# Band gaps of crystals of space group I-42m

Calculated band gaps are tabulated for 6 crystals of space group I-42m. Calculations were done with rSCAN in VASP 6.6.1. Prior to these calculations, all structures had been relaxed with PBE. The mean atomic mass is given by the chemical formula alone and was not calculated.

| crystal | mean atomic mass (u) | band gap (eV) |
|---|---|---|
| NaScTi2O6 | 26.0 | 2.5 |
| Mn2InAgTe4 | 105.4 | 1.4 |
| LiMn2InTe4 | 92.8 | 1.6 |
| MnCu2SnS4 | 53.6 | 0.0 |
| Na3NbO8 | 24.2 | 3.2 |
| NaLaTi2O6 | 35.4 | 2.4 |

A tendency is seen: as the band gap rises, the mean atomic mass mostly falls. The trend is not followed by Mn2InAgTe4 and MnCu2SnS4. The band gap of Mn2InAgTe4 is larger (1.4 eV, against 0.0 eV for MnCu2SnS4), while the mean atomic mass of Mn2InAgTe4, at 105.4 u, is higher than the 53.6 u of MnCu2SnS4.